# Substitution energy, change in volume per atom and maximum atomic spin moment calculated for chromium-doped crystals

The following table gathers 10 chromium-doped crystals. For each of them, the substitution energy, change in volume per atom and maximum atomic spin moment were obtained by calculation with rev-vdW-DF2 in VASP.

```
crystal    crystal structure                                                                  defect  substitution energy (eV)  change in volume (%)  max. spin moment of an atom (μB)
PtSnSe4                P-3m1                                              Cr-doped, cell of 24 atoms                      -0.5                -4.034                              2.69
GeSe2              CdI2 type                                              Cr-doped, cell of 27 atoms                      -0.9                -3.570                              2.42
PtSnS4                  P3m1                                              Cr-doped, cell of 24 atoms                       0.1                -1.728                              2.57
TaPtSe4                P-3m1                                              Cr-doped, cell of 24 atoms                      -0.2                -1.706                              2.69
NbWTe2Se2              P-6m2                                              Cr-doped, cell of 24 atoms                       0.1                -0.674                              0.38
NbSnS4                  P3m1                                              Cr-doped, cell of 24 atoms                       1.4                -0.161                              2.65
ZrTaTe4                P-3m1                                              Cr-doped, cell of 24 atoms                       0.5                -0.013                              2.72
FeI2               CdI2 type                                              Cr-doped, cell of 24 atoms                      -0.5                 0.235                              3.33
PtSe2              CdI2 type                                              Cr-doped, cell of 27 atoms                      -0.1                 0.340                              2.73
NiTe2                   C2/m  Cr-doped, −0.75% biaxial strain in the (10-10) plane, cell of 24 atoms                       0.7                 0.931                              2.70
```

The change in volume per atom spans a range from -4.034 % for Cr-doped PtSnSe4 up to 0.931 % for Cr-doped NiTe2. As a broad tendency, the crystals with the larger maximum atomic spin moment are also those with the larger change in volume per atom, but the tendency admits exceptions.

One departure from the rule is found in Cr-doped PtSnSe4, whose maximum atomic spin moment of 2.69 μB is larger than the 0.38 μB of Cr-doped NbWTe2Se2, while its change in volume per atom of -4.034 % is smaller than the -0.674 % of Cr-doped NbWTe2Se2. If we separate the 5 crystals that contain selenium from the rest, the mean change in volume per atom is -1.929 % in the first group and -0.147 % in the second.

The defects are neutral, and their energies are for atoms exchanged with the pure elements.